Crystals of three elements and their calculated volume per atom, longitudinal speed of sound and Young's modulus

We have now completed PBEsol calculations in VASP for 12 crystals of three elements, and the table below gives the resulting volume per atom, longitudinal speed of sound and Young's modulus for each of them.

```
crystal      structure  volume per atom (Å³)  longitudinal speed of sound (km/s)  Young's modulus (GPa)
LiBiH6             R-3                 9.785                               2.772                   30.8
Hf2CoPd        Heusler                16.401                               4.016                   97.0
In3NiPd           P3m1                18.519                               4.397                  129.1
Ca3SiS            Imma                27.500                               5.447                   45.5
ScPdP     half-Heusler                17.353                               5.702                  117.7
NbRhGe    half-Heusler                17.173                               5.812                  198.6
GaIn3N4          Pm-3m                11.924                               6.328                  269.2
Al4CoRu3         Im-3m                12.781                               6.896                  288.0
Mg2SnO4         spinel                11.280                               7.036                  174.5
Zr2PC           P4/mmm                15.451                               7.471                  293.1
B2TeC            I-42d                11.328                               7.853                  336.4
ZrSiO4        I4_1/amd                10.924                               8.761                  264.3
```

As the Young's modulus becomes higher, the longitudinal speed of sound generally becomes higher as well, though a few crystals may depart from this pattern. Against this trend, GaIn3N4 combines a higher Young's modulus than Mg2SnO4 (269.2 GPa versus 174.5 GPa) with a longitudinal speed of sound that is lower (6.328 km/s versus 7.036 km/s). Taking the mean Young's modulus separately, we obtain 114.6 GPa for the 3 crystals that contain palladium and 211.2 GPa for all others.